Here are the volume per atom and elastic constant C11 I calculated for 7 crystals of space group I4/mmm, using optB88-vdW as implemented in CP2K. I included the mean atomic mass, though it comes from the formula alone and not from the calculations.

| crystal | volume per atom (Å³) | mean atomic mass (u) | C11 (GPa) |
|---|---|---|---|
| Ba2TiO4 | 15.8 | 55.2 | 201.2 |
| Ba2HfO4 | 17.0 | 73.9 | 229.2 |
| Ba2ZrO4 | 17.4 | 61.4 | 221.1 |
| K2PtH4 | 17.9 | 39.6 | 28.1 |
| Hf2Pd | 19.5 | 154.5 | 224.2 |
| Zr2Pd | 20.3 | 96.3 | 195.7 |
| Rb2PtH4 | 20.6 | 52.9 | 23.4 |

The mean atomic mass follows the elastic constant C11 fairly well, in the sense that crystals whose elastic constant C11 is higher mostly have a higher mean atomic mass too. An example that does not follow the pattern is Ba2ZrO4, whose elastic constant C11 of 221.1 GPa exceeds the 195.7 GPa of Zr2Pd, while the mean atomic mass of Ba2ZrO4 (61.4 u) is lower than that of Zr2Pd (96.3 u). A similar elastic constant C11 does not guarantee a similar mean atomic mass: Ba2ZrO4 and Hf2Pd have elastic constants C11 of 221.1 GPa and 224.2 GPa but mean atomic masses of 61.4 u and 154.5 u. With each step down the group for the one element that changes, the elastic constant C11 increases, as the series Ba2TiO4 201.2 GPa, Ba2ZrO4 221.1 GPa, Ba2HfO4 229.2 GPa shows. The 3 crystals that contain oxygen have a mean elastic constant C11 of 217.2 GPa, while the others average 117.8 GPa.